Using PBEsol in the unnamed code, we calculated the surface energy, mean nearest-neighbour distance and density of states near the Fermi level of 7 films that contain phosphorus, and the results are listed below.

```
crystal        crystal structure   film  surface energy (J/m²)  mean nearest-neighbour distance (Å)  DOS within 0.2 eV of the Fermi level (states/eV per atom)
Sc2BiP(11-20)           P6_3/mmc  9.4 Å                    1.2                                2.635                                                        0.7
Li2AuP(0001)            P6_3/mmc  7.7 Å                    0.4                                2.492                                                        0.1
ThAgPO(100)               P4/nmm  7.9 Å                    1.5                                2.387                                                        0.1
GaNi7P2(100)              I4/mmm  7.2 Å                    2.0                                2.231                                                        0.6
MgNi2P(100)                 Pnma  6.4 Å                    1.6                                2.295                                                        0.4
MoP(11-20)               WC type  9.6 Å                    2.7                                2.404                                                        0.9
NbNi4P2(001)            P4_2/mnm  3.5 Å                    2.3                                2.290                                                        0.9
```

There is a general tendency for the surface energy to be higher in crystals whose density of states near the Fermi level is higher. Exceptions exist. Take Sc2BiP(11-20): its density of states near the Fermi level, 0.7 states/eV per atom, is higher than that of MgNi2P(100), 0.4 states/eV per atom. Yet its surface energy, 1.2 J/m², is lower than that of MgNi2P(100), 1.6 J/m².